**Table of ionisation energy, band gap and electron affinity for films that contain oxygen**

I ran PBE calculations in VASP on 12 films that contain oxygen to get their ionisation energy, band gap and electron affinity. The table gives the results. The geometries come from an earlier relaxation with r2SCAN.

| crystal | crystal structure | film | ionisation energy (eV) | band gap (eV) | electron affinity (eV) |
|---|---|---|---|---|---|
| CdHClO(11-20) | P6_3mc | 9.1 Å | 7.0 | 2.928 | 4.04 |
| KClO3(11-20) | R3m | 11.4 Å | 6.5 | 5.380 | 1.11 |
| SnPbO3(110) | Cmcm | 12.4 Å | 5.4 | 1.773 | 3.62 |
| ZrO2(100) | P4_2/nmc | 9.0 Å | 5.1 | 3.024 | 2.09 |
| LuVO4(001) | I4_1/a | 5.5 Å | 7.4 | 2.971 | 4.43 |
| TiO2(110) | P4_2/mnm | 6.5 Å | 7.4 | 2.409 | 5.02 |
| GeO2(100) | Pbcn | 6.5 Å | 8.4 | 2.120 | 6.28 |
| ZrHfO4(001) | P-42_1m | 19.3 Å | 5.5 | 3.506 | 2.03 |
| Ta2O5(010) | Pmmn | 19.5 Å | 5.6 | 1.076 | 4.49 |
| ZrSO(101) | P4/nmm | 9.3 Å | 5.4 | 1.403 | 3.99 |
| ScAlO3(11-20) | R3c | 7.6 Å | 6.5 | 3.716 | 2.81 |
| Y2Si2O7(010) | P2_1/c | 16.2 Å | 6.4 | 4.240 | 2.17 |

In this set the electron affinity is smallest for KClO3(11-20) (1.11 eV) and largest for GeO2(100) (6.28 eV). As a rule, a larger band gap goes with a smaller electron affinity in this table.

An exception I find is LuVO4(001), whose band gap (2.971 eV) is larger than that of SnPbO3(110) (1.773 eV) while its electron affinity (4.43 eV) is larger than that of SnPbO3(110) (3.62 eV). ZrO2(100) and LuVO4(001) are almost equal in band gap, at 3.024 eV and 2.971 eV. Their electron affinities, 2.09 eV and 4.43 eV, are not.